Here we collect calculated net spin moments per atom for 12 crystals that contain molybdenum. The calculations used r2SCAN and were run in VASP 6.6.1. Before these calculations, the structures were relaxed with a different method, PBEsol. Keep in mind that the mean atomic mass is taken from the formula and is not an outcome of the calculations.

| crystal | structure | mean atomic mass (u) | net moment per atom (μB) |
|---|---|---|---|
| MoPO5 | P4/n | 29.6 | 0.14 |
| CrMoO6 | P4/mmm | 30.5 | 0.00 |
| MnMoB2 | I-4m2 | 43.1 | 0.48 |
| VMoN2 | P3m1 | 43.7 | 0.10 |
| Nb2MoSnO8 | Immm | 44.0 | 0.31 |
| FeMo4S8 | F-43m | 53.5 | 0.31 |
| Cr2WMoN4 | Pmm2 | 55.0 | 0.46 |
| Ba2ZrMoO6 | Fm-3m | 55.8 | 0.00 |
| HfMoO4 | P4/mmm | 56.4 | 0.33 |
| TaMoO4 | P2_1/c | 56.8 | 0.50 |
| CrMo2N | P6_3/mmc | 64.5 | 0.60 |
| Mn3MoGe4 | R3 | 68.9 | 1.00 |

The net spin moment per atom and the mean atomic mass tend to go together in this table: a larger net spin moment per atom usually comes with a higher mean atomic mass. The trend does not hold for MnMoB2 and Ba2ZrMoO6. The net spin moment per atom is 0.48 μB for MnMoB2 and 0.00 μB for Ba2ZrMoO6, while the mean atomic mass is 43.1 u and 55.8 u respectively, so the mean atomic mass of MnMoB2 is lower. Of the crystals in the table, 6 contain oxygen. Their mean net spin moment per atom is 0.21 μB, while the others average 0.49 μB.